Calculated ionisation energy, surface energy relative to the bulk and H2 and band gap for films that contain silicon

The ionisation energy, surface energy relative to the bulk and H2 and band gap shown here were obtained from PBEsol calculations in VASP for 6 films that contain silicon.

| crystal | crystal structure | film | ionisation energy (eV) | surface energy against bulk and H2 (J/m²) | band gap (eV) |
|---|---|---|---|---|---|
| SiGe4(100) | C2/m | 17.2 Å, H-capped | 4.39 | 0.4 | 0.627 |
| Si3Ge2Sn(100) | Imm2 | 6.0 Å, H-capped | 4.51 | 0.2 | 1.008 |
| SiSn(100) | Imm2 | 8.4 Å, H-capped | 4.53 | 0.2 | 1.029 |
| SiGe2Sn(100) | Pmn2_1 | 8.2 Å, H-capped | 4.53 | 0.3 | 1.062 |
| SiGe(100) | Imm2 | 7.9 Å, H-capped | 4.58 | 0.2 | 1.113 |
| SiC(110) | zinc blende | 4.6 Å, H-capped | 5.23 | 0.0 | 2.546 |

When the crystals were compared, those with a higher ionisation energy mostly also had a larger band gap. At the top end, the ionisation energy of SiC(110) was 5.23 eV. At the bottom end was SiGe4(100), with an ionisation energy of 4.39 eV.